**Elemental crystals and their calculated elastic constant C11, density of states near the Fermi level and Young's modulus**

For 11 elemental crystals the table gives elastic constant C11, density of states near the Fermi level and Young's modulus. The numbers were calculated with LDA, run in VASP.

| crystal | structure | C11 (GPa) | DOS within 0.2 eV of the Fermi level (states/eV per atom) | Young's modulus (GPa) |
|---|---|---|---|---|
| Fe | fcc | 507.2 | 1.569 | 504.0 |
| Tc | fcc | 492.9 | 1.073 | 396.9 |
| Mn | fcc | 458.8 | 1.418 | 385.1 |
| Hf | P6/mmm | 218.2 | 0.804 | 162.0 |
| Ti | P6/mmm | 207.6 | 0.984 | 156.6 |
| Zr | P6/mmm | 181.8 | 0.971 | 114.7 |
| Ge | Pm-3m | 179.7 | 0.456 | 74.7 |
| Al | hcp | 121.5 | 0.407 | 61.0 |
| Sn | Pm-3m | 131.4 | 0.546 | 45.8 |
| Mg | fcc | 49.3 | 0.476 | 41.4 |
| Li | fcc | 17.6 | 0.500 | 15.8 |

The elastic constant C11 spans from Li, at 17.6 GPa, to Fe, at 507.2 GPa. As the Young's modulus goes up, the elastic constant C11 mostly goes up with it. Take Al and Sn: the Young's modulus is higher for Al (61.0 GPa against 45.8 GPa), but the elastic constant C11 is lower (121.5 GPa against 131.4 GPa).